Calculated formation energy, mean nearest-neighbour distance and density across crystals of space group I4/mcm

Calculations with r2SCAN in the unnamed code supply the formation energy, mean nearest-neighbour distance and density of 9 crystals of space group I4/mcm, which the following table sets side by side. We take the mean atomic mass straight from each formula rather than from the calculations.

| crystal | mean atomic mass (u) | formation energy (eV/atom) | mean nearest-neighbour distance (Å) | density (g/cm³) |
|---|---|---|---|---|
| AlInO3 | 38.0 | −2.3767 | 1.93 | 6.39 |
| KInTe2 | 102.3 | −0.8930 | 3.05 | 4.82 |
| PbSe2 | 121.7 | −0.4117 | 2.65 | 7.41 |
| Al5Rh | 39.6 | −0.4661 | 2.56 | 4.00 |
| Mo5Si3 | 70.5 | −0.3995 | 2.51 | 8.23 |
| KAlTe2 | 80.3 | −0.9640 | 2.86 | 4.07 |
| La2Zn | 114.4 | −0.1862 | 3.08 | 6.67 |
| Al5Ir | 54.5 | −0.4968 | 2.56 | 5.46 |
| Al5Co | 32.3 | −0.2396 | 2.49 | 3.51 |

Between AlInO3, at 1.93 Å, and La2Zn, at 3.08 Å, lie the mean nearest-neighbour distances of all the other crystals. Crystals with a larger mean nearest-neighbour distance mostly have a higher mean atomic mass as well.

With a mean nearest-neighbour distance of 3.05 Å, KInTe2 outranks PbSe2 at 2.65 Å. Its mean atomic mass, however, comes out lower: 102.3 u for KInTe2 against 121.7 u for PbSe2. Mo5Si3 and Al5Co have nearly the same mean nearest-neighbour distance, 2.51 Å and 2.49 Å, but clearly different mean atomic masses, 70.5 u and 32.3 u.